On the electron affinity, surface energy and band gap of films with (010) faces

The following table contains the electron affinity, surface energy and band gap of 9 films with (010) faces. These values were obtained by calculation with r2SCAN+rVV10, run in the unnamed code.

```
crystal         crystal structure    film  electron affinity (eV)  surface energy (J/m²)  band gap (eV)
KCSN(010)                    Pbcm  13.1 Å                   1.621                   0.30            4.6
Pb3SeS2(010)                 Immm   9.0 Å                   3.452                   0.41            1.1
LiInSe2(010)               Pna2_1  12.8 Å                   4.021                   0.53            2.3
MgVO3(010)                   Cmcm  10.1 Å                   3.619                   0.98            1.6
PbO2(010)                    Pbcn   8.9 Å                   7.064                   1.25            0.6
SrW2O6(010)                  C2/m   4.4 Å                   3.613                   1.26            3.0
YSc2In2N5(010)               Imm2   9.2 Å                   2.696                   1.27            1.4
MgZnO2(010)                Pmc2_1   5.6 Å                   2.947                   1.50            2.4
HfSnO4(010)                  Cmmm  10.4 Å                   5.281                   1.69            2.0
```

No crystal in the table exceeded HfSnO4(010) in surface energy (1.69 J/m²), and none fell below KCSN(010) (0.30 J/m²). Knowing the surface energy of a crystal in this table gave little indication of its electron affinity. The crystals PbO2(010) and SrW2O6(010) had nearly the same surface energy (1.25 J/m² and 1.26 J/m²) but clearly different values of electron affinity (7.064 eV and 3.613 eV). A mean surface energy of 1.34 J/m² was found for the 5 crystals that contain oxygen, against 0.63 J/m² for the rest.